The Fermi velocity and density of states near the Fermi level given below for 20 crystals that contain aluminium come from calculations with WC in FLEUR. The crystal structures had been relaxed beforehand with PBEsol. Unlike the other columns, the mean atomic mass comes straight from the chemical formula and was not calculated.

| crystal | mean Fermi velocity (×10⁵ m/s) | DOS within 0.2 eV of the Fermi level (states/eV per atom) | mean atomic mass (u) |
|---|---|---|---|
| AlCuAg (P3m1) | 9.28 | 0.30 | 66.13 |
| AlCoCu (P3m1) | 2.60 | 0.87 | 49.82 |
| NbAlCo2 (P4/mmm) | 3.96 | 0.71 | 59.44 |
| Al2Co (I4/mmm) | 3.33 | 0.47 | 37.63 |
| VAl2 (P6/mmm) | 2.41 | 0.93 | 34.97 |
| TiAlAgIr (F-43m) | 2.77 | 0.85 | 93.73 |
| ZrAl3 (Cu3Au type) | 7.49 | 0.44 | 43.04 |
| HfAl3 (I4/mmm) | 6.42 | 0.32 | 64.86 |
| HfAlPd (half-Heusler) | 1.51 | 1.79 | 103.96 |
| NbAl2Ru (I-4m2) | 3.71 | 0.54 | 61.98 |
| AlGaSbAs (C2/m) | 10.84 | 0.34 | 73.35 |
| AlCoNiPt (Pmmm) | 2.36 | 1.03 | 84.92 |
| AlPd (CsCl type) | 9.93 | 0.31 | 66.70 |
| AlCuRh (Pmmm) | 7.09 | 0.38 | 64.48 |
| AlCu3 (Cu3Au type) | 10.57 | 0.30 | 54.41 |
| NbMn2Al (Heusler) | 2.35 | 0.76 | 57.44 |
| AlRhMo (Pmmm) | 3.90 | 1.07 | 75.28 |
| TiAl2Co (P4/mmm) | 3.04 | 0.88 | 40.19 |
| CaLiAlAg (F-43m) | 4.62 | 0.56 | 45.47 |
| Al3Ag (P4/mmm) | 11.11 | 0.31 | 47.20 |

The Fermi velocity is highest for Al3Ag (11.11 ×10⁵ m/s) and lowest for HfAlPd (1.51 ×10⁵ m/s). The Fermi velocity tends to run against the density of states near the Fermi level, being lower for most crystals whose density of states near the Fermi level is higher. AlRhMo and NbMn2Al run against this tendency. Although the density of states near the Fermi level of AlRhMo is higher, 1.07 states/eV per atom as against 0.76 states/eV per atom, its Fermi velocity (3.90 ×10⁵ m/s) is higher than that of NbMn2Al (2.35 ×10⁵ m/s). For the 5 crystals that contain cobalt, the mean Fermi velocity comes to 3.06 ×10⁵ m/s, and for the rest it comes to 6.27 ×10⁵ m/s.